Calculated mean nearest-neighbour distance and surface energy for films that contain mercury

For 7 films that contain mercury we calculated the mean nearest-neighbour distance and surface energy with Stillinger-Weber in LAMMPS, and the table collects the results.

| crystal | crystal structure | film | mean nearest-neighbour distance (Å) | surface energy (J/m²) |
|---|---|---|---|---|
| ZnHgSeS(11-20) | P3m1 | 8.1 Å | 2.429 | 0.79 |
| Zn4HgTeSe4(100) | Imm2 | 8.4 Å | 2.495 | 0.79 |
| Cd3Hg2SeS4(11-20) | R3m | 8.5 Å | 2.536 | 0.78 |
| Cd2HgSeS2(11-20) | P3m1 | 8.4 Å | 2.542 | 0.78 |
| Cd2HgSe2S(100) | Imm2 | 8.5 Å | 2.575 | 0.73 |
| Zn3CdHg2Se6(010) | Cm | 12.7 Å | 2.497 | 0.69 |
| Cd3Hg2Se5(100) | I-4m2 | 8.7 Å | 2.623 | 0.68 |

If you scan the mean nearest-neighbour distance column, the top value belongs to Cd3Hg2Se5(100) with 2.623 Å and the bottom value to ZnHgSeS(11-20) with 2.429 Å. The mean nearest-neighbour distance and the surface energy mostly pull in opposite directions here. Where the mean nearest-neighbour distance is larger, the surface energy is usually lower. Cd2HgSeS2(11-20) and Zn3CdHg2Se6(010) go against the trend. Cd2HgSeS2(11-20) has the larger mean nearest-neighbour distance of the two (2.542 Å versus 2.497 Å), but its surface energy of 0.78 J/m² is higher than the 0.69 J/m² we get for Zn3CdHg2Se6(010).